**Calculated band gaps for crystals with the half-Heusler structure**

For 9 crystals with the half-Heusler structure, I calculated band gaps with HSEsol in VASP 6.6.1, and the table collects them. All calculations start from structures already relaxed with PBEsol. Mean atomic masses are taken from the formulas rather than calculated.

```
crystal	band gap (eV)	mean atomic mass (u)
ZrCoSb	1.62	91
ScPtSb	0.97	121
ZrCoP	1.97	60
SrMgGe	1.30	62
ScAuSn	0.32	120
ZrCoBi	1.38	120
NbCoSn	1.46	90
ZrCoAs	1.87	75
NbCoSi	1.57	60
```

- By and large, the band gap is smaller for crystals whose mean atomic mass is higher.
- ZrCoSb goes against this: its mean atomic mass is higher than that of SrMgGe (91 u against 62 u), yet its band gap is larger, 1.62 eV against 1.30 eV.
- The 6 crystals that contain cobalt have a mean band gap of 1.65 eV, the others one of 0.86 eV.
- With only one element changing down its group, ZrCoP 1.97 eV, ZrCoAs 1.87 eV, ZrCoSb 1.62 eV, ZrCoBi 1.38 eV, the band gap falls each time.
- Of all entries, ZrCoP shows the largest band gap, 1.97 eV, and ScAuSn the smallest, 0.32 eV.